Calculated minimum direct gap and electron affinity for films with (010) faces that contain nitrogen

We calculated the minimum direct gap and electron affinity for 7 films with (010) faces that contain nitrogen, using revTPSS in VASP, and collected the results in the table that follows. All crystal structures had been relaxed with PBEsol before these calculations were run.

```
crystal           crystal structure                     film  minimum direct gap (eV)  electron affinity (eV)
Si2GeN4(010)                 P2_1/m                    4.5 Å                      0.9                     5.1
AlIn2N3(010)                   Imm2                    5.1 Å                      0.7                     4.3
Al4Ga3In2N9(010)                  –  14 Å, In at the surface                      0.3                     4.1
Al2GaN3(010)                      –  14 Å, Al at the surface                      2.6                     3.2
Sc2GaN3(010)                   Immm                    8.9 Å                      1.0                     3.0
Y2Sc2InN5(010)                 Immm                    4.7 Å                      1.1                     2.4
KCSN(010)                      Pbcm                    9.9 Å                      4.5                     1.6
```

Of all the crystals here, the minimum direct gap is largest for KCSN(010) (4.5 eV) and smallest for Al4Ga3In2N9(010) (0.3 eV). Looking across the table, a larger minimum direct gap tends to come with a smaller electron affinity. The tendency does not hold for every pair. Si2GeN4(010) has the larger minimum direct gap (0.9 eV against 0.3 eV for Al4Ga3In2N9(010)), yet its electron affinity of 5.1 eV is larger than that of Al4Ga3In2N9(010), at 4.1 eV. Of the crystals here, 3 contain indium. Their mean minimum direct gap is 0.7 eV, against 2.2 eV for the others.